This table brings together 10 crystals of space group P2/m and reports their maximum zone-centre phonon frequency without LO shift, lattice parameter a and lattice parameter b, which we compute with PBE+D3(BJ) in GPAW.

| crystal | max. phonon at Γ, no LO shift (cm⁻¹) | a (Å) | b (Å) |
|---|---|---|---|
| CdPbI4 | 123.6 | 6.876 | 4.3576 |
| ZrPtSe4 | 241.0 | 5.875 | 3.7549 |
| HfSnSe2S2 | 304.2 | 5.915 | 3.6934 |
| HfSeS | 312.6 | 5.943 | 3.6616 |
| ZrSnS4 | 328.4 | 5.728 | 3.6372 |
| PtSnS4 | 332.1 | 5.283 | 3.6303 |
| HfSnS4 | 328.9 | 5.780 | 3.6283 |
| HfPtS4 | 346.6 | 5.622 | 3.5958 |
| TiSnSe2S2 | 330.6 | 5.690 | 3.5734 |
| TiPtS4 | 342.0 | 5.420 | 3.4835 |

Crystals with a larger lattice parameter a tend to have a lower maximum zone-centre phonon frequency without LO shift. HfSeS and ZrPtSe4 run against this trend: HfSeS has the larger lattice parameter a (5.943 Å against 5.875 Å), yet its maximum zone-centre phonon frequency without LO shift is higher, 312.6 cm⁻¹ against 241.0 cm⁻¹. PtSnS4 has the smallest lattice parameter a of the set and CdPbI4 the largest, with 5.283 Å and 6.876 Å.